**Table of ionisation energy, band gap and electron affinity for films that contain phosphorus**

The table below collects the ionisation energy, band gap and electron affinity for 6 films that contain phosphorus. Every value comes from a PBE+D3(BJ) calculation carried out in Quantum ESPRESSO. The geometries come from an earlier relaxation with PBE and were kept as they were for the present calculations.

| crystal | crystal structure | film | ionisation energy (eV) | band gap (eV) | electron affinity (eV) |
|---|---|---|---|---|---|
| In3AsP2(100) | I-4m2 | 6.4 Å | 5.066 | 0.6 | 4.450 |
| AlPO4(001) | P2_1 | 9.0 Å | 7.825 | 3.7 | 4.091 |
| Al2Ga2SbP2N(11-20) | – | 8 Å, N at the surface | 5.245 | 1.3 | 3.949 |
| AlGa2P2N(010) | – | 7 Å, P at the surface | 5.534 | 1.7 | 3.793 |
| AlGaPN(11-20) | P3m1 | 7.0 Å | 5.249 | 1.5 | 3.786 |
| AlGa2SbPN(010) | – | 7 Å, Sb at the surface | 5.120 | 1.5 | 3.620 |

Among the crystals listed, the highest ionisation energy belongs to AlPO4(001) (7.825 eV) and the lowest ionisation energy to In3AsP2(100) (5.066 eV). Across the table, crystals with a larger band gap tend to have a higher ionisation energy as well, although the trend is not strict. An example that runs the other way is AlGa2SbPN(010), whose band gap of 1.5 eV is larger than the 1.3 eV of Al2Ga2SbP2N(11-20), while its ionisation energy, 5.120 eV, is lower than the 5.245 eV found for Al2Ga2SbP2N(11-20).